### Calculated maximum atomic spin moment and mean nearest-neighbour distance for crystals of three elements

Here we look at 7 crystals of three elements. The table shows their maximum atomic spin moment and mean nearest-neighbour distance. We calculated these values with LDA+U, using the unnamed code. The mean atomic mass was not computed by the program. It is simply worked out from the formula.

| crystal | max. spin moment of an atom (μB) | mean nearest-neighbour distance (Å) | mean atomic mass (u) |
|---|---|---|---|
| CoNi2O4 (spinel) | 2.3 | 1.919 | 34.3 |
| V2CoO4 (spinel) | 2.5 | 1.960 | 32.1 |
| Al2CoO4 (spinel) | 2.4 | 1.906 | 25.3 |
| DyNiSb (half-Heusler) | 4.9 | 2.686 | 114.3 |
| Ga2CoO4 (spinel) | 2.5 | 1.963 | 37.5 |
| ErRh3C (Pm-3m) | 3.0 | 2.208 | 97.6 |
| Fe2CoO4 (spinel) | 3.9 | 1.981 | 33.5 |

The mean nearest-neighbour distance is largest for DyNiSb. Its value is 2.686 Å. The mean nearest-neighbour distance is smallest for Al2CoO4. Its value is 1.906 Å. A pattern appears when we sort by maximum atomic spin moment. As the maximum atomic spin moment becomes larger, the mean nearest-neighbour distance mostly becomes larger. Some crystals may break the pattern. Not every crystal follows this trend. Compare Al2CoO4 with CoNi2O4. Al2CoO4 has the larger maximum atomic spin moment of the two, 2.4 μB against 2.3 μB. Yet its mean nearest-neighbour distance is smaller, 1.906 Å against 1.919 Å.